## Table of band gap and maximum atomic spin moment for crystals of space group R3 that contain oxygen

Here you'll find 6 crystals of space group R3 that contain oxygen. For each, the band gap and maximum atomic spin moment were calculated with PW91 in SIESTA. For the structures, we relied on a prior relaxation with PBEsol.

```
crystal	band gap (eV)	max. spin moment of an atom (μB)
MgTi2NiO6	1.38	1.5
Ti2ZnNiO6	1.32	1.5
Ti2CdNiO6	1.32	1.5
TiV2RuO6	0.00	1.7
V2AlGaO6	0.00	1.8
Cr2AlGaO6	1.87	2.8
```

For this set, the maximum atomic spin moment and the band gap look largely unrelated.